The data set covers 8 point defects in crystals that contain indium. For each of them it gives the maximum shift of a host atom, gap between filled and empty levels and outward shift of the neighbours, calculated with r2SCAN+D3(BJ)-ATM using the unnamed code.

```
crystal     crystal structure                                                defect  max. shift of a host atom (Å)  gap between filled and empty levels (eV)  mean outward shift of neighbours (Å)
Ga4In2SeS5                  –     Ga vacancy (site 3 of 4), sheet, cell of 35 atoms                          1.145                                     0.000                                 -0.67
InAgGeSe4                 I-4                          In vacancy, cell of 34 atoms                          1.083                                     0.400                                 -0.66
GaIn3Sb4                I-42m            In vacancy (site 2 of 2), cell of 39 atoms                          0.412                                     0.000                                 -0.41
Sc2GaInO6                  Cm     Ga-on-Sc antisite (site 2 of 2), cell of 30 atoms                          0.302                                     3.564                                 -0.04
Ga3InSb3As               Amm2  Ga vacancy (next to 2 As and 2 Sb), cell of 31 atoms                          0.288                                     0.000                                 -0.15
In2CuAgS4               P-4m2                          Ag vacancy, cell of 31 atoms                          0.166                                     0.000                                 -0.16
AlIn3P4                 P-43m                   In-on-Al antisite, cell of 32 atoms                          0.150                                     1.665                                  0.15
In4SeS5                    C2      Se-on-S antisite (site 3 of 3), cell of 40 atoms                          0.105                                     0.792                                  0.07
```

Across the table, a larger outward shift of the neighbours is mostly found in crystals whose gap between filled and empty levels is larger. One exception is the In vacancy in InAgGeSe4: its gap between filled and empty levels is larger than that of the Ga vacancy in Ga3InSb3As (0.400 eV against 0.000 eV), yet its outward shift of the neighbours is smaller, at -0.66 Å against -0.15 Å.